Below are the band gap, effective electron mass and effective hole mass of 8 crystals of three elements. They were calculated with SCAN. The program was VASP 6.6.1. Before these calculations, the structures were relaxed with another method. That method was PBEsol. The mean atomic mass is not a result of the calculations. It follows from the formula of each crystal.

| crystal | band gap (eV) | mean atomic mass (u) | electron mass (mₑ) | hole mass (mₑ) |
|---|---|---|---|---|
| SiSnSe4 (C2) | 1.27 | 77.1 | 0.436 | 1.036 |
| Sc3In2N5 (R-3m) | 1.60 | 43.5 | 0.638 | 0.417 |
| SiGeO4 (P6_3) | 4.97 | 27.5 | 0.534 | 2.117 |
| Si3GeO8 (Pmmm) | 4.65 | 23.7 | 0.435 | 1.264 |
| Zn3N2O8 (P2_1/c) | 3.55 | 27.1 | 0.399 | 1.764 |
| CsRb3H4 (Pm-3m) | 2.78 | 49.2 | 0.482 | 0.802 |
| ScTaO4 (I4_1md) | 3.66 | 48.3 | 0.938 | 2.232 |
| B2PN (R3m) | 0.41 | 16.7 | 0.398 | 0.292 |

- Crystals with a larger effective hole mass mostly have a larger band gap as well.
- Compare SiSnSe4 with Sc3In2N5. The effective hole mass is larger for SiSnSe4 (1.036 mₑ against 0.417 mₑ). The band gap is smaller for SiSnSe4 (1.27 eV against 1.60 eV). This runs against the tendency.
- Of the crystals in the table, 4 contain oxygen. For these, the effective hole mass averages 1.844 mₑ. For the rest, it averages 0.637 mₑ.